### Exercise: elastic constant C44, elastic constant C12, elastic constant C33 and density of states near the Fermi level for a set of crystals that contain silicon

Consider the following 6 crystals that contain silicon. Their elastic constant C44, elastic constant C12, elastic constant C33 and density of states near the Fermi level were calculated using VASP 6.6.1 at the PBEsol level, and the results are given in the table.

```
crystal   structure  C44 (GPa)  C12 (GPa)  C33 (GPa)  DOS within 0.2 eV of the Fermi level (states/eV per atom)
TaNbSi4      P4/mmm      191.7        160     420.52                                                      0.278
NbSi3C4        P3m1       50.2        114     485.35                                                      0.316
PdSi2        I4/mcm       17.3         92     231.55                                                      0.360
ZrSiCN       P4/mmm      101.8         89     338.17                                                      0.165
ScPdSi        P-62m       88.9         79     202.75                                                      0.555
LuCu2Si2     I4/mmm       92.7         70     231.24                                                      0.200
```

Looking down the density of states near the Fermi level column, the values run from 0.165 states/eV per atom for ZrSiCN up to 0.555 states/eV per atom for ScPdSi. Crystals with a higher density of states near the Fermi level tend, on the whole, to have a lower elastic constant C44. Compare TaNbSi4 with ZrSiCN: TaNbSi4 has the higher density of states near the Fermi level, 0.278 states/eV per atom as against 0.165 states/eV per atom, and yet its elastic constant C44 (191.7 GPa) is higher than that of ZrSiCN (101.8 GPa).